Crystals of three elements: minimum direct gap and effective electron mass

For 16 crystals of three elements, the minimum direct gap and effective electron mass were computed at the AM05 level with SIESTA. The table gives the results. All crystals entered the calculations in structures previously relaxed with r2SCAN.

```
crystal	minimum direct gap (eV)	electron mass (mₑ)
WSnO4 (P2_13)	3.6	4.0
WPbO4 (P2_13)	4.4	3.0
TiSiO4 (P6_3mc)	4.0	2.7
LuTaO4 (P2/c)	4.3	1.9
TiGeO4 (P312)	4.0	1.7
ZrPtGe (half-Heusler)	1.9	1.1
TaSbO5 (I4mm)	2.1	0.9
Hf3Si3N8 (C2)	1.8	0.7
SnSiO4 (P2_1)	2.6	0.6
HfSiO4 (P6_3mc)	5.4	0.6
SnSiO4 (P6_3mc)	2.9	0.5
ZrGeO4 (Pmn2_1)	1.8	0.4
AlGa4P5 (R3m)	1.8	0.3
In2Sn3O6 (I4/mmm)	0.3	0.3
GaAlP2 (Pmc2_1)	1.6	0.3
CaZn2O3 (I4/mmm)	1.9	0.2
```

At the top of the effective electron mass range stands WSnO4 with 4.0 mₑ. At the bottom stands CaZn2O3 with 0.2 mₑ. Crystals with a larger effective electron mass mostly have a larger minimum direct gap as well. An exception appears between WSnO4 (effective electron mass 4.0 mₑ, minimum direct gap 3.6 eV) and HfSiO4 (effective electron mass 0.6 mₑ, minimum direct gap 5.4 eV). The effective electron mass is larger for WSnO4, but its minimum direct gap is smaller. Another exception appears for ZrPtGe and SnSiO4 (P6_3mc). The effective electron mass of ZrPtGe is larger (1.1 mₑ against 0.5 mₑ), while its minimum direct gap of 1.9 eV is smaller than the 2.9 eV of SnSiO4 (P6_3mc).